We tabulate the shear modulus and formation energy for 18 crystals of three elements. Every entry was calculated. The method is PET-MAD-S 1.6, and the program is UPET 0.3.1.

```json
[
  {"crystal": "VSiGe", "structure": "I4mm", "shear modulus (GPa)": 128, "formation energy (eV/atom)": -0.183},
  {"crystal": "K2MgF4", "structure": "I4/mmm", "shear modulus (GPa)": 31, "formation energy (eV/atom)": -3.426},
  {"crystal": "Ba2SnS4", "structure": "Ama2", "shear modulus (GPa)": 15, "formation energy (eV/atom)": -1.725},
  {"crystal": "TaVSi2", "structure": "Pmmm", "shear modulus (GPa)": 82, "formation energy (eV/atom)": -0.210},
  {"crystal": "Pb7Se5S2", "structure": "C2/m", "shear modulus (GPa)": 24, "formation energy (eV/atom)": -0.688},
  {"crystal": "CdHgS2", "structure": "P3m1", "shear modulus (GPa)": 14, "formation energy (eV/atom)": -0.528},
  {"crystal": "Y3PbC", "structure": "Pm-3m", "shear modulus (GPa)": 58, "formation energy (eV/atom)": -0.754},
  {"crystal": "Ca2AgPb", "structure": "Amm2", "shear modulus (GPa)": 20, "formation energy (eV/atom)": -0.493},
  {"crystal": "MgHgS2", "structure": "P4/mmm", "shear modulus (GPa)": 33, "formation energy (eV/atom)": -0.852},
  {"crystal": "Ga6SbAs5", "structure": "P31m", "shear modulus (GPa)": 39, "formation energy (eV/atom)": -0.388},
  {"crystal": "Ge3Sn4C", "structure": "P-43m", "shear modulus (GPa)": 31, "formation energy (eV/atom)": 0.329},
  {"crystal": "In4N3F3", "structure": "C2", "shear modulus (GPa)": 50, "formation energy (eV/atom)": -1.089},
  {"crystal": "Nb2V3C5", "structure": "I4/mmm", "shear modulus (GPa)": 150, "formation energy (eV/atom)": -0.574},
  {"crystal": "Cd2AsCl", "structure": "P3m1", "shear modulus (GPa)": 10, "formation energy (eV/atom)": -0.524},
  {"crystal": "MgZr2Hf", "structure": "Pmm2", "shear modulus (GPa)": 29, "formation energy (eV/atom)": 0.092},
  {"crystal": "K4PdPt", "structure": "R-3m", "shear modulus (GPa)": 7, "formation energy (eV/atom)": 0.031},
  {"crystal": "Ru2SiGe", "structure": "P2_1", "shear modulus (GPa)": 69, "formation energy (eV/atom)": -0.448},
  {"crystal": "TiTaAl6", "structure": "P-6m2", "shear modulus (GPa)": 43, "formation energy (eV/atom)": -0.253}
]
```

Ge3Sn4C has the highest formation energy in the table, at 0.329 eV/atom. K2MgF4 has the lowest, at -3.426 eV/atom. Knowing the formation energy does not help to predict the shear modulus for these crystals. Consider the 3 crystals that contain magnesium. On average their formation energy is -1.395 eV/atom. The other crystals average -0.500 eV/atom.